Below are calculated formation energy, volume per atom and density for 13 crystals that contain antimony. The values come from optB88-vdW calculations run in SIESTA.

<table>
<tr><th>crystal</th><th>structure</th><th>formation energy (eV/atom)</th><th>volume per atom (Å³)</th><th>density (g/cm³)</th></tr>
<tr><td>AlIn5Sb6</td><td>P3m1</td><td>−0.12</td><td>35.74</td><td>5.16</td></tr>
<tr><td>Ge2BiSb3Te8</td><td>C222</td><td>0.00</td><td>33.48</td><td>6.17</td></tr>
<tr><td>Sb4Te5Se</td><td>R-3m</td><td>−0.17</td><td>33.35</td><td>6.00</td></tr>
<tr><td>AlGaInSb3</td><td>P3m1</td><td>−0.15</td><td>32.61</td><td>4.89</td></tr>
<tr><td>In7Sb3P4</td><td>R3m</td><td>−0.12</td><td>31.03</td><td>4.94</td></tr>
<tr><td>AlIn5Sb2As4</td><td>Pmm2</td><td>−0.22</td><td>30.90</td><td>5.12</td></tr>
<tr><td>SiSnPb2Sb4</td><td>I-4</td><td>0.16</td><td>29.89</td><td>7.28</td></tr>
<tr><td>Al4Sb3P</td><td>P-43m</td><td>−0.36</td><td>27.92</td><td>3.75</td></tr>
<tr><td>ScSbTeSe2</td><td>R3m</td><td>−1.01</td><td>27.62</td><td>5.44</td></tr>
<tr><td>TaBi2SbCl2</td><td>P-6m2</td><td>−0.24</td><td>25.33</td><td>8.65</td></tr>
<tr><td>Mg6SbAs3</td><td>Cm</td><td>−0.62</td><td>23.09</td><td>3.54</td></tr>
<tr><td>K4BiSbO5</td><td>Amm2</td><td>−1.56</td><td>21.98</td><td>3.89</td></tr>
<tr><td>TaSbO5</td><td>I4mm</td><td>−1.87</td><td>19.16</td><td>4.74</td></tr>
</table>

In the table, TaSbO5 has the smallest volume per atom, 19.16 Å³, and AlIn5Sb6 the largest, 35.74 Å³. A higher formation energy mostly goes with a larger volume per atom. Compare SiSnPb2Sb4 and Sb4Te5Se: formation energy 0.16 eV/atom and −0.17 eV/atom, volume per atom 29.89 Å³ and 33.35 Å³. Despite the higher formation energy, SiSnPb2Sb4 has the smaller volume per atom.